### Surface energy and work function in a set of films that contain antimony

Here I report calculated surface energy and work function for 11 films that contain antimony. All values come from PBEsol calculations carried out in GPAW.

| crystal | crystal structure | film | surface energy (J/m²) | work function (eV) |
|---|---|---|---|---|
| SnSb(001) | rock salt | 12.2 Å | 0.35 | 4.6 |
| In3Sb2As(11-20) | P-3m1 | 4.1 Å | 0.39 | 4.3 |
| GeSb(001) | rock salt | 14.3 Å | 0.42 | 4.3 |
| AuSb2(001) | Pa-3 | 13.3 Å | 0.49 | 4.5 |
| Ga3Sb2As(100) | Imm2 | 6.3 Å | 0.61 | 4.8 |
| CrSb2(010) | Pnnm | 16.9 Å | 1.06 | 4.6 |
| Cr3NiSb4(10-10) | P-3m1 | 10.3 Å | 1.08 | 4.8 |
| V2SbTeS(010) | P2_1/m | 8.3 Å | 1.12 | 4.5 |
| MnPtSb(110) | half-Heusler | 10.9 Å | 1.24 | 4.6 |
| B2SbAs(11-20) | R3m | 5.3 Å | 1.39 | 5.4 |
| LuScNi2Sb2(11-20) | R3m | 6.5 Å | 1.56 | 4.0 |

Sorting the crystals by work function reveals no clear pattern in the surface energy. Of all entries, LuScNi2Sb2(11-20) has the highest surface energy (1.56 J/m²) and SnSb(001) the lowest (0.35 J/m²).